This memo covers 19 films with (110) faces. For each one the table gives work function, surface energy and mean nearest-neighbour distance, as calculated with PBEsol in GPAW.

| crystal | crystal structure | film | work function (eV) | surface energy (J/m²) | mean nearest-neighbour distance (Å) |
|---|---|---|---|---|---|
| MoN(110) | I4/mmm | 4.0 Å | 3.68 | 1.70 | 1.9554 |
| ZrTiN2(110) | P4/mmm | 11.0 Å | 2.48 | 1.47 | 2.1433 |
| Ni(110) | fcc | 3.7 Å | 4.57 | 2.69 | 2.3206 |
| FeCo(110) | CsCl type | 4.0 Å | 4.86 | 2.60 | 2.3459 |
| Ni3Pt(110) | P4/mmm | 5.6 Å | 5.27 | 2.44 | 2.4203 |
| Cu(110) | fcc | 8.8 Å | 4.46 | 1.87 | 2.4677 |
| TiNbGe4(110) | F222 | 6.5 Å | 4.44 | 1.64 | 2.5281 |
| AlGaIrRu(110) | P4mm | 6.3 Å | 4.92 | 2.23 | 2.5519 |
| MnAl(110) | P4/mmm | 11.6 Å | 4.63 | 2.20 | 2.5648 |
| Li2ZnGe(110) | F-43m | 6.5 Å | 3.96 | 0.81 | 2.5699 |
| NiCuAgSn(110) | F-43m | 8.7 Å | 4.52 | 1.00 | 2.5934 |
| TiAl2Cu(110) | P4/mmm | 6.0 Å | 4.31 | 1.62 | 2.5950 |
| WMo2(110) | I4/mmm | 6.7 Å | 4.82 | 3.37 | 2.6488 |
| AuPd(110) | P4/mmm | 8.0 Å | 5.43 | 1.60 | 2.7866 |
| Nb(110) | bcc | 18.5 Å | 4.63 | 2.30 | 2.7926 |
| Ag(110) | fcc | 8.6 Å | 4.33 | 1.21 | 2.8055 |
| MgAu(110) | CsCl type | 20.8 Å | 4.18 | 0.96 | 2.8078 |
| MgSc(110) | CsCl type | 5.0 Å | 3.51 | 1.06 | 3.0143 |
| Ca(110) | fcc | 13.5 Å | 2.83 | 0.60 | 3.7929 |

AuPd(110) comes out on top for work function with 5.43 eV, while ZrTiN2(110) sits at the bottom with 2.48 eV. In most cases a larger work function goes along with a higher surface energy. NiCuAgSn(110) and MoN(110) are a case where it does not hold. NiCuAgSn(110) has 4.52 eV for work function and MoN(110) has 3.68 eV, yet the surface energy of NiCuAgSn(110) is lower, at 1.00 J/m² against 1.70 J/m².